Using VASP 6.6.1, the volume per atom, Fermi velocity and density of states near the Fermi level of 14 crystals that contain gold were calculated with r2SCAN+rVV10. The results are tabulated below.

| crystal | structure | volume per atom (Å³) | mean Fermi velocity (×10⁵ m/s) | DOS within 0.2 eV of the Fermi level (states/eV per atom) |
|---|---|---|---|---|
| TaAu3 | P4/mmm | 17.306 | 6.88 | 0.507 |
| CdAu | CsCl type | 18.672 | 15.81 | 0.232 |
| NbAu3 | P4/mmm | 17.298 | 6.40 | 0.532 |
| InAu3 | Cu3Au type | 18.206 | 12.55 | 0.295 |
| LuAu | CsCl type | 21.126 | 8.06 | 0.444 |
| CuAu | P4/mmm | 14.402 | 11.70 | 0.291 |
| NbAu2 | I4/mmm | 17.305 | 3.91 | 0.632 |
| Au3Pd | P-6m2 | 16.749 | 8.62 | 0.390 |
| Nb3Au | Cmmm | 17.809 | 4.61 | 0.705 |
| AuN2 | Fmmm | 14.968 | 3.98 | 0.608 |
| GaAuO2 | P4mm | 13.844 | 6.32 | 0.401 |
| AuPd | R-3m | 16.049 | 5.52 | 0.579 |
| Li2AgAu | Heusler | 14.691 | 10.17 | 0.255 |
| YAu2 | I4/mmm | 20.622 | 6.91 | 0.342 |

CdAu shows the highest Fermi velocity of the table and NbAu2 the lowest. Crystals with a higher density of states near the Fermi level mostly have a lower Fermi velocity. One exception is given by TaAu3 and GaAuO2, with values of density of states near the Fermi level of 0.507 states/eV per atom and 0.401 states/eV per atom and values of Fermi velocity of 6.88 ×10⁵ m/s and 6.32 ×10⁵ m/s. Here the crystal with the higher density of states near the Fermi level, TaAu3, has the higher Fermi velocity. Another exception is found for InAu3 and Li2AgAu. Although InAu3 has the higher density of states near the Fermi level (0.295 states/eV per atom against 0.255 states/eV per atom), its Fermi velocity of 12.55 ×10⁵ m/s is higher than that of Li2AgAu (10.17 ×10⁵ m/s).